Each row gives the calculated formation energy and mean nearest-neighbour distance for one of 8 crystals of space group P4/nmm. The calculations used PET-OMat-S, run in UPET 0.3.1.

```
crystal	formation energy (eV/atom)	mean nearest-neighbour distance (Å)
LaZn2InAs	-0.4463	2.77
MnCuAs	-0.0212	2.48
LiMnAs	-0.3435	2.51
Mn2As	-0.1938	2.45
TiMnCo4Sn2	-0.2495	2.61
InCu2	0.0477	2.61
Li2Sb	-0.4896	2.81
TiAu	-0.4528	2.74
```

Crystals with a higher formation energy tend to have a smaller mean nearest-neighbour distance. The trend does not hold for InCu2 against Mn2As. Although InCu2 has a higher formation energy, 0.0477 eV/atom compared with -0.1938 eV/atom, its mean nearest-neighbour distance of 2.61 Å is larger than the 2.45 Å of Mn2As. The mean nearest-neighbour distance ranges from 2.45 Å for Mn2As to 2.81 Å for Li2Sb.